## Mean nearest-neighbour distance, work function and density of states near the Fermi level across a set of films that contain tantalum

This section looks at 8 films that contain tantalum. For each of them, the mean nearest-neighbour distance, work function and density of states near the Fermi level were calculated with r2SCAN, using the unnamed code.

\begin{tabular}{lrrrrr}
\hline
crystal & crystal structure & film & mean nearest-neighbour distance (Å) & work function (eV) & DOS within 0.2 eV of the Fermi level (states/eV per atom) \\
\hline
TaC(110) & rock salt & 14.1 Å & 2.18 & 3.98 & 0.36 \\
Ta6Al7(10-11) & R-3m & 8.7 Å & 2.65 & 3.99 & 0.58 \\
TaNbC2(11-20) & P-6m2 & 9.3 Å & 2.09 & 4.06 & 0.31 \\
Ta2NbC3(001) & Immm & 18.9 Å & 2.19 & 4.07 & 0.35 \\
TaGe4Sn3(100) & – & 11 Å, Ta at the surface & 2.60 & 4.17 & 0.46 \\
HfTa2C3(001) & Immm & 9.6 Å & 2.20 & 4.28 & 0.34 \\
Ta5CoMo4(110) & – & 9 Å, Co at the surface & 2.66 & 4.74 & 0.78 \\
TaW6(010) & Fmmm & 9.0 Å & 2.70 & 4.86 & 0.70 \\
\hline
\end{tabular}

- As a rough trend, the mean nearest-neighbour distance is larger for crystals whose work function is larger.
- An exception is Ta2NbC3(001): its work function is larger than that of Ta6Al7(10-11) (4.07 eV against 3.99 eV), yet its mean nearest-neighbour distance is smaller (2.19 Å against 2.65 Å).
- TaW6(010) has the largest work function in the table (4.86 eV), while the smallest work function belongs to TaC(110) (3.98 eV).